Here are 16 crystals that contain gallium, and for each one we've got the Poisson's ratio, Debye temperature, volume per atom and shear modulus, computed with MACE-MPA-0 using MACE.

```
crystal	Poisson's ratio	elastic Debye temperature (K)	volume per atom (Å³)	shear modulus (GPa)
Ti2AlGaO6 (R3)	0.3321	585.75	10.13	68.09
La4Al3GaO12 (R-3)	0.2765	568.39	11.41	97.34
YAl2GaO6 (Cm)	0.3950	402.94	11.61	32.39
La2TiGaO6 (P4/mmm)	0.3083	516.96	12.16	85.57
Ga2Ge2O7 (C2/c)	0.2695	454.07	12.53	48.43
TaGaC2 (R3m)	0.3313	366.38	13.44	57.75
GaRu2 (P6_3/mmc)	0.4247	273.66	14.09	40.80
ScVGa2 (Pmmm)	0.2690	376.92	16.29	49.89
AlGaS3 (R32)	0.3356	392.76	18.22	33.64
Ga5P4N (R3m)	0.2946	377.36	19.01	39.03
AlGaBAs3 (C222_1)	0.2876	347.19	20.11	36.98
Al2Ga2InAsP4 (Cm)	0.2927	383.48	22.40	39.79
GaAuAsCl (I2_12_12_1)	0.3127	146.84	28.55	9.95
Al3Ga2InSb6 (Pm)	0.2916	235.80	30.83	23.70
Ga2In2Sb3As (Pm)	0.2950	211.18	31.50	21.48
GaIn2BiSb2 (Imm2)	0.3201	169.99	34.91	16.55
```

Volume per atom and shear modulus mostly pull in opposite directions in this table. One exception is ScVGa2 against YAl2GaO6: ScVGa2 has the larger volume per atom (16.29 Å³ versus 11.61 Å³), but its shear modulus is higher, 49.89 GPa versus 32.39 GPa. Averaged over the 5 crystals that contain oxygen, shear modulus comes to 66.36 GPa. For all the others it's 33.60 GPa.